Computed density and volume per atom for a set of crystals that contain ruthenium

The table lists the density and volume per atom of 12 crystals that contain ruthenium, which I calculated with r2SCAN+rVV10 in VASP.

```
crystal     structure  density (g/cm³)  volume per atom (Å³)
RuSb2            Pnnm            8.944                 21.32
RuMo           P4/mmm           11.253                 14.54
Ta3Ru            Cmcm           16.031                 16.67
Ag3Ru      Cu3Au type           10.917                 16.15
Ru4Si3Pb           R3            9.933                 14.54
TaAlRu2       Heusler           11.759                 14.48
TaRu           P4/mmm           14.916                 15.70
CeRu4Sb12        Im-3            8.301                 23.60
PtRu3            Pmm2           14.927                 13.86
AgRu          WC type           11.435                 15.17
RuSe2            Pnnm            7.843                 18.28
CoNiRuSi6        P3m1            5.348                 13.36
```

In this table I see no clear relation between the density and the volume per atom. Density is the mean atomic mass divided by the volume per atom. With the mass in u and the volume in Å³, multiplying by 1.6605 gives g/cm³. The volume per atom ranges from 13.36 Å³ for CoNiRuSi6 to 23.60 Å³ for CeRu4Sb12.